Below are the work function and mean nearest-neighbour distance of 12 films with (001) faces. All values were calculated with PBE using VASP 6.6.1.

\begin{tabular}{lrrrr}
\hline
crystal & crystal structure & film & work function (eV) & mean nearest-neighbour distance (Å) \\
\hline
TaMoO4(001) & P2\_1/c & 7.4 Å & 4.99 & 1.955 \\
Al(001) & fcc & 16.1 Å & 4.27 & 2.847 \\
CoPdSi2(001) & P2\_1 & 9.3 Å & 4.72 & 2.349 \\
Mg2Cd(001) & Cmcm & 10.1 Å & 3.80 & 3.082 \\
PdSi(001) & P4/nmm & 20.1 Å & 4.03 & 2.464 \\
Ag2Pd(001) & Immm & 8.6 Å & 4.28 & 2.817 \\
TaC(001) & rock salt & 11.1 Å & 3.61 & 2.187 \\
HfPtSi(001) & Pnma & 15.1 Å & 4.14 & 2.564 \\
Zr2NiPt(001) & – & 8 Å, Pt at the surface & 4.19 & 2.678 \\
MoO2(001) & P4\_2/mnm & 8.0 Å & 4.03 & 1.919 \\
HfNi(001) & Cmcm & 6.1 Å & 3.89 & 2.572 \\
Ag2Se(001) & P2\_12\_12\_1 & 11.5 Å & 4.86 & 2.631 \\
\hline
\end{tabular}

Across these crystals, the mean nearest-neighbour distance does not follow the work function in any obvious direction. The work function is largest for TaMoO4(001) and smallest for TaC(001), with values of 4.99 eV and 3.61 eV.